Results for crystals that contain sulfur: volume per atom and density

Below are calculated values of the volume per atom and density for 16 crystals that contain sulfur. The method is PET-OMat-S, and the program is UPET 0.3.1. The column with the mean atomic mass is not a computed result. It is derived from the formula.

| crystal | structure | mean atomic mass (u) | volume per atom (Å³) | density (g/cm³) |
|---|---|---|---|---|
| Hg2SeS | Pmc2_1 | 128 | 28.90 | 7.4 |
| CdHgSeS | I-4m2 | 106 | 28.41 | 6.2 |
| Pd4Se3S5 | R3 | 69 | 18.72 | 6.1 |
| CdHgS2 | Pmm2 | 94 | 26.56 | 5.9 |
| Sn2TeS | R-3m | 99 | 28.68 | 5.7 |
| MgHg2S3 | Imm2 | 87 | 25.56 | 5.6 |
| Ti2SeS | Pmc2_1 | 52 | 16.46 | 5.2 |
| Zn3Cd3Te2Se2S2 | Pc | 84 | 27.22 | 5.1 |
| Ga4TeSe2S | Cm | 75 | 25.46 | 4.9 |
| Cd3SeS2 | P31m | 80 | 27.37 | 4.9 |
| Ag5PS4Cl2 | Amm2 | 64 | 22.12 | 4.8 |
| InAgS2 | P3m1 | 72 | 25.53 | 4.7 |
| Zn3TeS2 | P3m1 | 65 | 23.18 | 4.6 |
| Ti3MoS8 | Cmmm | 41 | 19.50 | 3.5 |
| Mg2SO | P4/mmm | 24 | 14.12 | 2.8 |
| Na2Be3S4 | P-6m2 | 22 | 20.41 | 1.8 |

As a tendency, the volume per atom is larger in crystals whose mean atomic mass is higher. This does not hold for every pair. Compare Ti2SeS with Na2Be3S4. The mean atomic mass is higher for Ti2SeS (52 u) than for Na2Be3S4 (22 u). Still, the volume per atom of Ti2SeS is smaller, at 16.46 Å³ against 20.41 Å³. The volume per atom averages 27.39 Å³ over the 4 crystals that contain cadmium. Over the rest it averages 22.39 Å³.